We look at 11 tin-doped crystals in this table. The columns hold the distance to the site's neighbours and change in volume per atom. Every value was calculated with UPET 0.3.1 using PET-OMat-S.

<table>
<tr><th>crystal</th><th>crystal structure</th><th>defect</th><th>mean distance to neighbours (Å)</th><th>change in volume (%)</th></tr>
<tr><td>PbSe</td><td>rock salt</td><td>Sn-doped, cell of 32 atoms</td><td>3.0657</td><td>−0.454</td></tr>
<tr><td>In4SbAsP2</td><td>Cm</td><td>Sn-doped, cell of 32 atoms</td><td>2.8088</td><td>−0.040</td></tr>
<tr><td>W4Si5Ge3</td><td>Amm2</td><td>Sn-doped, cell of 24 atoms</td><td>2.7730</td><td>2.110</td></tr>
<tr><td>PtSb2</td><td>Pa-3</td><td>Sn-doped, cell of 24 atoms</td><td>2.7561</td><td>−0.016</td></tr>
<tr><td>Al6Sb4AsP</td><td>C222</td><td>Sn-doped, cell of 24 atoms</td><td>2.6481</td><td>0.371</td></tr>
<tr><td>AlInAsP</td><td>Pmm2</td><td>Sn-doped, cell of 32 atoms</td><td>2.6193</td><td>1.690</td></tr>
<tr><td>K5CuSb2</td><td>R-3m</td><td>Sn-doped, +1.2% biaxial strain in the (0001) plane, cell of 32 atoms</td><td>2.5182</td><td>0.447</td></tr>
<tr><td>TaWMo2N4</td><td>P-6m2</td><td>Sn-doped, cell of 32 atoms</td><td>2.3913</td><td>2.571</td></tr>
<tr><td>Sc5InN6</td><td>P2/m</td><td>Sn-doped, cell of 24 atoms</td><td>2.2688</td><td>0.726</td></tr>
<tr><td>LiAlO2</td><td>P4_12_12</td><td>Sn-doped, cell of 32 atoms</td><td>2.0713</td><td>4.636</td></tr>
<tr><td>TaNbO5</td><td>Pmm2</td><td>Sn-doped, cell of 28 atoms</td><td>2.0524</td><td>1.111</td></tr>
</table>

For Sn-doped LiAlO2 the change in volume per atom is 4.636 %. No crystal in the table goes above that. For Sn-doped PbSe it is −0.454 %, and none goes below. The change in volume per atom and the distance to the site's neighbours tend to move in opposite directions in this table. A crystal with a larger change in volume per atom will most often have a smaller distance to the site's neighbours. A few may break the pattern.

Here is a case that breaks the rule. Sn-doped W4Si5Ge3 has a change in volume per atom of 2.110 %, Sn-doped K5CuSb2 one of 0.447 %. So the change in volume per atom is larger for Sn-doped W4Si5Ge3. Its distance to the site's neighbours is 2.7730 Å, though, and that is larger than 2.5182 Å for Sn-doped K5CuSb2. We see the same kind of exception for Sn-doped TaWMo2N4 and Sn-doped TaNbO5. The change in volume per atom is larger for Sn-doped TaWMo2N4 (2.571 %) than for Sn-doped TaNbO5 (1.111 %). The distance to the site's neighbours does not follow. It is larger for Sn-doped TaWMo2N4 (2.3913 Å) than for Sn-doped TaNbO5 (2.0524 Å).